# Defect formation energy and maximum shift of a host atom of point defects in crystals that contain sulfur

The table below lists the defect formation energy and maximum shift of a host atom of 6 point defects in crystals that contain sulfur, all calculated with PET-OMAD-S in UPET.

```
crystal,crystal structure,defect,defect formation energy (eV),max. shift of a host atom (Å)
Zn2Cd2SeS3,P3m1,"Zn vacancy (next to 3 S and 1 Se), cell of 31 atoms",3.25,0.2
Zn2Cd4SeS5,Cm,"S vacancy (site 3 of 5), cell of 23 atoms",2.41,0.8
As4Se3S3,–,"Se vacancy (site 3 of 3), sheet, cell of 29 atoms",1.10,0.5
Sn2Pb2SeS3,Cm,"Pb vacancy (next to 5 S and 1 Se), cell of 31 atoms",1.01,0.2
Zn3Cd3Se5S,P3m1,"S-on-Se antisite (site 2 of 5), cell of 36 atoms",-0.26,0.1
ZnCdHg2S4,Amm2,"Li interstitial, cell of 33 atoms",-1.19,0.1
```

Crystals with a larger maximum shift of a host atom mostly have a higher defect formation energy as well, though not in every case. Compare the Se vacancy in As4Se3S3 and the Zn vacancy in Zn2Cd2SeS3: the Se vacancy in As4Se3S3 has a maximum shift of a host atom of 0.5 Å and the Zn vacancy in Zn2Cd2SeS3 one of 0.2 Å, so the Se vacancy in As4Se3S3 has the larger maximum shift of a host atom. Its defect formation energy is lower, though: 1.10 eV for the Se vacancy in As4Se3S3, 3.25 eV for the Zn vacancy in Zn2Cd2SeS3.